# Calculated band gaps of crystals of two elements

The table lists the band gaps of 9 crystals of two elements, calculated with G0W0@PBE in VASP 6.6.1. The geometries used here had been relaxed with PBEsol. The mean atomic mass is derived from the formula of each crystal and is not a calculated quantity.

```json
[
  {"crystal": "BeO", "structure": "P4_2/mnm", "band gap (eV)": 10.0, "mean atomic mass (u)": 13},
  {"crystal": "SiO2", "structure": "Pna2_1", "band gap (eV)": 8.8, "mean atomic mass (u)": 20},
  {"crystal": "CaCl2", "structure": "fluorite", "band gap (eV)": 7.6, "mean atomic mass (u)": 37},
  {"crystal": "Y2O3", "structure": "P-3m1", "band gap (eV)": 5.8, "mean atomic mass (u)": 45},
  {"crystal": "Ca2Ge", "structure": "antifluorite", "band gap (eV)": 1.1, "mean atomic mass (u)": 51},
  {"crystal": "SrO", "structure": "P6_3/mmc", "band gap (eV)": 4.0, "mean atomic mass (u)": 52},
  {"crystal": "La2O3", "structure": "P6/mmm", "band gap (eV)": 2.7, "mean atomic mass (u)": 65},
  {"crystal": "SiSn", "structure": "R-3m", "band gap (eV)": 0.8, "mean atomic mass (u)": 73},
  {"crystal": "RbBr", "structure": "rock salt", "band gap (eV)": 6.9, "mean atomic mass (u)": 83}
]
```

- BeO shows the largest band gap, 10.0 eV, while SiSn shows the smallest band gap, 0.8 eV.
- Crystals with a higher mean atomic mass tend to have a smaller band gap.
- RbBr and Ca2Ge run against this tendency: RbBr has the higher mean atomic mass (83 u against 51 u), yet its band gap is larger (6.9 eV against 1.1 eV).